Results for crystals of three elements: Fermi velocity and density of states near the Fermi level

The table lists the Fermi velocity and density of states near the Fermi level of 10 crystals of three elements, calculated with PBE in SIESTA 5.4.2. These calculations started from structures that had already been relaxed with LDA. Unlike the other columns, the mean atomic mass was obtained from the formula alone.

\begin{tabular}{lrrr}
\hline
crystal & mean Fermi velocity (×10⁵ m/s) & DOS within 0.2 eV of the Fermi level (states/eV per atom) & mean atomic mass (u) \\
\hline
TaCrC2 (R-3m) & 3.98 & 0.5 & 64 \\
Li2AgPd (Heusler) & 9.49 & 0.2 & 57 \\
TaNbC2 (R-3m) & 7.82 & 0.3 & 74 \\
TiMoN2 (P-6m2) & 2.74 & 0.6 & 43 \\
CoNiC2 (P4/mmm) & 4.19 & 0.7 & 35 \\
Mn2FeCo (Pmmm) & 2.21 & 1.2 & 56 \\
ZrHfN2 (P-6m2) & 6.47 & 0.3 & 74 \\
TaMoC2 (R-3m) & 6.00 & 0.4 & 75 \\
Al2CoNi (P4/mmm) & 3.88 & 0.6 & 43 \\
CrWB2 (Amm2) & 4.34 & 0.5 & 64 \\
\hline
\end{tabular}

At 9.49 ×10⁵ m/s, Li2AgPd showed the highest Fermi velocity of the table. Mn2FeCo showed the lowest Fermi velocity, at 2.21 ×10⁵ m/s. A higher density of states near the Fermi level generally went together with a lower Fermi velocity. Against this tendency, the Fermi velocity of CoNiC2 (4.19 ×10⁵ m/s) was higher than that of TiMoN2 (2.74 ×10⁵ m/s), even though its density of states near the Fermi level was higher (0.7 states/eV per atom against 0.6 states/eV per atom).